# Table of point defects in crystals that contain oxygen with maximum atomic spin moment and gap between filled and empty levels

Below are 9 point defects in crystals that contain oxygen. Their maximum atomic spin moment and gap between filled and empty levels were calculated with WC. The program was SIESTA 5.4.2. Before these calculations, all structures were relaxed with PBEsol.

```
crystal    crystal structure                                      defect  max. spin moment of an atom (μB)  gap between filled and empty levels (eV)
TaFePb2O6              Fm-3m                  Zr-doped, cell of 40 atoms                              3.88                                     0.000
AlInO3                   R32                In vacancy, cell of 39 atoms                              0.46                                     0.047
HfO2                P4_2/mnm                   C-doped, cell of 24 atoms                              1.42                                     0.000
InFe3O6                   R3                  Co-doped, cell of 40 atoms                              3.77                                     0.446
HfTi3O8                 C222  Ti vacancy (site 2 of 2), cell of 35 atoms                              1.06                                     0.256
CrNiO4                  Cmcm                                      25% Nb                              1.30                                     0.022
LiNbO3                   R-3                  Hf-doped, cell of 40 atoms                              0.09                                     0.000
Hf2TiVO8                  Pm                  Cl-doped, cell of 24 atoms                              1.70                                     0.089
MgPbO3                   R3c                  Cu-doped, cell of 40 atoms                              0.64                                     0.000
```

Compare the gap between filled and empty levels with the maximum atomic spin moment. No clear pattern appears.